Density and mean nearest-neighbour distance of crystals of space group Cmmm that contain sulfur, calculated

The table gives density and mean nearest-neighbour distance of 6 crystals of space group Cmmm that contain sulfur. These are calculated values, obtained with MACE-MPA-0 in MACE 0.3.16. The mean atomic mass is not a calculated result. It follows from the formula.

| crystal | density (g/cm³) | mean nearest-neighbour distance (Å) | mean atomic mass (u) |
|---|---|---|---|
| HfTi3S4O4 | 4.67 | 2.141 | 42.9 |
| VGaS4 | 3.63 | 2.330 | 41.5 |
| TaCrS4 | 5.20 | 2.384 | 60.2 |
| VSnS4 | 3.98 | 2.385 | 49.6 |
| TaSnS4 | 5.20 | 2.471 | 71.3 |
| NbSnS4 | 4.18 | 2.480 | 56.6 |

Crystals with a higher density mostly have a higher mean atomic mass as well. Compare HfTi3S4O4 and VSnS4. Density: 4.67 g/cm³ and 3.98 g/cm³. Mean atomic mass: 42.9 u and 49.6 u. So HfTi3S4O4 has the higher density but the lower mean atomic mass. Why is VSnS4 less dense than HfTi3S4O4 despite heavier atoms? The volume per atom is larger: 20.7 Å³ for VSnS4, 15.3 Å³ for HfTi3S4O4. Since density is mass per atom over volume per atom, the extra volume outweighs the extra mass. The series VSnS4 3.98 g/cm³, NbSnS4 4.18 g/cm³, TaSnS4 5.20 g/cm³ replaces one element by the next one down its group. Each step raises the density.